# Transverse speed of sound, Young's modulus and density for a set of crystals that contain indium

The table below lists the transverse speed of sound, Young's modulus and density of 11 crystals that contain indium, all calculated with PW91 in SIESTA.

```
crystal	transverse speed of sound (km/s)	Young's modulus (GPa)	density (g/cm³)
Cs2NaInF6 (Fm-3m)	2.115	52.90	4.7
ScIn3 (Cu3Au type)	1.738	55.59	6.9
AlIn3BiAs3 (Amm2)	2.007	56.69	5.4
LuIn3 (Cu3Au type)	1.575	57.73	8.8
AlIn2SbAs2 (I-4m2)	2.283	65.65	4.9
AlIn2SbP2 (I-4m2)	2.542	73.51	4.4
Ba3In2Cl2O5 (I4/mmm)	2.295	76.28	5.6
InP (wurtzite)	2.619	79.55	4.5
MgZnIn4O8 (F-43m)	3.064	147.94	6.0
YAlIn2N4 (Cmmm)	3.667	227.75	6.7
Sc2InN3 (I4/mmm)	4.687	302.67	5.6
```

Broadly speaking, where the transverse speed of sound is higher, the Young's modulus is higher as well. Compared with LuIn3, Cs2NaInF6 has the higher transverse speed of sound (2.115 km/s against 1.575 km/s), yet its Young's modulus of 52.90 GPa is lower than the 57.73 GPa of LuIn3.